# Computed electron affinity and mean nearest-neighbour distance for films that contain scandium

The table lists electron affinity and mean nearest-neighbour distance for 11 films that contain scandium. We compute all values with PBE in GPAW 26.7.0.

| crystal | crystal structure | film | electron affinity (eV) | mean nearest-neighbour distance (Å) |
|---|---|---|---|---|
| ScAl3O6(10-10) | P-3m1 | 10.9 Å | 3.06 | 1.88 |
| ScTaO4(001) | P2/c | 10.3 Å | 3.41 | 1.94 |
| Sc2SeC(11-20) | R-3m | 3.5 Å | 2.68 | 2.22 |
| YScInN3(110) | I4mm | 9.5 Å | 2.94 | 2.25 |
| Cs2ScInF6(110) | Fm-3m | 13.4 Å | 1.84 | 2.27 |
| ScNbSi2(100) | Pmn2_1 | 3.7 Å | 4.07 | 2.53 |
| ScTaPd2Sn2(11-20) | R3m | 4.5 Å | 3.92 | 2.63 |
| Sc2GeTe2Se2(100) | Imm2 | 5.7 Å | 4.11 | 2.63 |
| Sc2Te2Se(11-20) | P-6m2 | 4.4 Å | 4.59 | 2.70 |
| Sc2GeTe3Se(010) | Imm2 | 8.8 Å | 4.08 | 2.72 |
| ScAuSn(110) | half-Heusler | 4.6 Å | 3.75 | 2.73 |

The mean nearest-neighbour distance and the electron affinity tend to rise together here: a larger mean nearest-neighbour distance usually comes with a larger electron affinity. Compare ScAuSn(110) with Sc2GeTe2Se2(100): the mean nearest-neighbour distance of ScAuSn(110) is larger (2.73 Å against 2.63 Å), and still its electron affinity is smaller, at 3.75 eV against 4.11 eV. ScAuSn(110) has the largest mean nearest-neighbour distance in the table, at 2.73 Å, and ScAl3O6(10-10) the smallest, at 1.88 Å.